# Reading a table of density and lattice parameter a for crystals with the antifluorite structure

We calculated the density and lattice parameter a of 10 crystals with the antifluorite structure with PBE, running the calculations in VASP. The table gathers the results. One column needs no calculation at all: the mean atomic mass comes straight from the formula.

<table>
<tr><th>crystal</th><th>mean atomic mass (u)</th><th>density (g/cm³)</th><th>a (Å)</th></tr>
<tr><td>Si2C</td><td>22.7</td><td>2.94</td><td>5.36</td></tr>
<tr><td>K2Ni</td><td>45.6</td><td>1.89</td><td>7.83</td></tr>
<tr><td>Ca2Se</td><td>53.0</td><td>3.01</td><td>7.06</td></tr>
<tr><td>P2Te</td><td>63.2</td><td>4.50</td><td>6.54</td></tr>
<tr><td>Rh2H</td><td>68.9</td><td>10.06</td><td>5.15</td></tr>
<tr><td>Na2Hg</td><td>82.2</td><td>4.03</td><td>7.41</td></tr>
<tr><td>K2Hf</td><td>85.6</td><td>2.44</td><td>8.88</td></tr>
<tr><td>K2Pt</td><td>91.1</td><td>4.01</td><td>7.68</td></tr>
<tr><td>La2S</td><td>103.3</td><td>6.04</td><td>6.98</td></tr>
<tr><td>Hg2Si</td><td>143.1</td><td>9.97</td><td>6.55</td></tr>
</table>

Sort the rows by density and the lattice parameter a mostly drops as you go, so a higher density usually means a smaller lattice parameter a. Not every pair follows this rule. Na2Hg has a higher density than Si2C (4.03 g/cm³ against 2.94 g/cm³), yet its lattice parameter a is larger: 7.41 Å against 5.36 Å. The largest lattice parameter a belongs to K2Hf (8.88 Å), the smallest to Rh2H (5.15 Å). Splitting the table helps here. Crystals that contain potassium, 3 in all, average 8.13 Å in lattice parameter a, and the rest average 6.44 Å.